Calculated formation energies for crystals of space group Cm

Here we compare 14 crystals of space group Cm. We calculate their formation energies with PBEsol, using CP2K 2026.2. The column of mean atomic mass needs no calculation. We read it off the formula.

| crystal | formation energy (eV/atom) | mean atomic mass (u) |
|---|---|---|
| Au3SiSn3 | -0.08 | 139.30 |
| SiGeN2O | -1.12 | 28.95 |
| InAlSb2 | -0.06 | 96.33 |
| Sb4Te3Se3 | -0.01 | 110.68 |
| ScInN2 | -0.93 | 46.95 |
| Zn2Cd2SeS3 | -0.68 | 66.34 |
| Hf2CoNi3Si4 | -0.82 | 70.43 |
| Pd8Si7Ge | -0.62 | 70.04 |
| Zr2NbSiN2 | -0.94 | 55.24 |
| Ge6SnC | 0.32 | 70.81 |
| NaLiAs2Se4 | -0.50 | 61.96 |
| HfSiC2 | -0.10 | 57.65 |
| YScTa2O8 | -3.26 | 51.98 |
| HfTiN2 | -2.03 | 63.59 |

Where the mean atomic mass is higher, the formation energy tends to be higher too. Hf2CoNi3Si4 and HfSiC2 break the tendency. The mean atomic mass is higher for Hf2CoNi3Si4 (70.43 u, against 57.65 u), while the formation energy is lower for Hf2CoNi3Si4 (-0.82 eV/atom, against -0.10 eV/atom). Ge6SnC has the highest formation energy in the table, 0.32 eV/atom, and YScTa2O8 has the lowest formation energy, -3.26 eV/atom.